For 20 films that contain phosphorus, we calculated the electron affinity, band gap and ionisation energy with PBE in GPAW, and the results are listed in the table. Before these calculations, the structures had been relaxed with PBEsol, which is not the method used for the values here.

| crystal | crystal structure | film | electron affinity (eV) | band gap (eV) | ionisation energy (eV) |
|---|---|---|---|---|---|
| GaPO4(100) | I-4 | 9.9 Å | 4.804 | 3.320 | 8.12 |
| Al3GaP4(010) | Cm | 3.9 Å | 3.788 | 2.155 | 5.94 |
| Zn2PI(11-20) | R3m | 4.0 Å | 3.182 | 2.669 | 5.85 |
| Al2GaInP4(010) | Cm | 3.9 Å | 3.736 | 2.038 | 5.77 |
| GaAlP2(100) | Pmn2_1 | 7.7 Å | 3.701 | 1.935 | 5.64 |
| AlGa2P3(100) | Imm2 | 5.8 Å | 5.003 | 0.445 | 5.45 |
| AlGa2In3P6(100) | C2 | 6.0 Å | 4.652 | 0.738 | 5.39 |
| Al3AsP2(010) | Imm2 | 17.6 Å | 4.414 | 0.959 | 5.37 |
| Ga2AsP(11-20) | P3m1 | 7.8 Å | 3.792 | 1.567 | 5.36 |
| Al2Ga2AsP2Cl3(100) | – | 10 Å, As at the surface | 3.994 | 1.343 | 5.34 |
| Hg2P3Cl(001) | C2/c | 3.7 Å | 3.213 | 1.996 | 5.21 |
| Al3SbAsP(010) | Cm | 6.1 Å | 4.961 | 0.173 | 5.13 |
| GaIn2P3(100) | I-4m2 | 8.1 Å | 3.900 | 1.232 | 5.13 |
| AlGa2As2P(100) | I-4m2 | 5.9 Å | 4.871 | 0.251 | 5.12 |
| BeSnP2(110) | I-42d | 9.5 Å | 4.658 | 0.462 | 5.12 |
| In2TlP3(11-20) | P3m1 | 8.4 Å | 3.989 | 1.081 | 5.07 |
| AlGaSbP(11-20) | R3m | 8.2 Å | 4.127 | 0.888 | 5.02 |
| GaInSbP(11-20) | P3m1 | 6.3 Å | 4.602 | 0.278 | 4.88 |
| In3Sb2P(010) | Imm2 | 6.7 Å | 4.453 | 0.306 | 4.76 |
| In3SbP2(100) | I-4m2 | 4.3 Å | 3.481 | 1.103 | 4.58 |

In most cases, going to a crystal with a larger band gap brings a smaller electron affinity. GaPO4(100) and In3SbP2(100) run against this: GaPO4(100) has the larger band gap (3.320 eV against 1.103 eV), yet its electron affinity is larger (4.804 eV against 3.481 eV). The largest band gap in the table belongs to GaPO4(100), at 3.320 eV, and the smallest to Al3SbAsP(010), at 0.173 eV.